Table: outward shift of the neighbours and gap between filled and empty levels for point defects in crystals that contain zinc

Below are 9 point defects in crystals that contain zinc with their outward shift of the neighbours and gap between filled and empty levels, each calculated in the unnamed code using PBE.

| crystal | crystal structure | defect | mean outward shift of neighbours (Å) | gap between filled and empty levels (eV) |
|---|---|---|---|---|
| MgZnW2O8 | P2 | W vacancy (site 2 of 2), cell of 23 atoms | 0.20 | 0.0 |
| CsLaZnTe3 | Cmcm | Cs vacancy, cell of 35 atoms | 0.00 | 0.0 |
| ZnAl2Se4 | I-4 | Zn vacancy, cell of 34 atoms | −0.08 | 0.0 |
| Zn3CdO4 | Cm | O vacancy (site 8 of 8), cell of 31 atoms | −0.16 | 0.7 |
| Zn3Cd3TeSe3S2 | P31m | Te-on-Se antisite, cell of 36 atoms | 0.13 | 0.9 |
| HfZn2SnO6 | R3 | Sn-on-Zn antisite (site 2 of 2), cell of 40 atoms | 0.29 | 1.4 |
| Mg2ZnCdTe4 | P1 | Mg-on-Zn antisite (site 2 of 2), cell of 32 atoms | 0.10 | 1.5 |
| MgZn2O3 | Cmc2_1 | O vacancy (site 3 of 3), cell of 23 atoms | −0.11 | 1.5 |
| Zn2SeS | P3m1 | S vacancy (site 1 of 2), cell of 31 atoms | −0.07 | 1.5 |

At the top in outward shift of the neighbours stands the Sn-on-Zn antisite in HfZn2SnO6 with 0.29 Å, at the bottom the O vacancy in Zn3CdO4 with −0.16 Å. No clear trend links outward shift of the neighbours to gap between filled and empty levels in this table.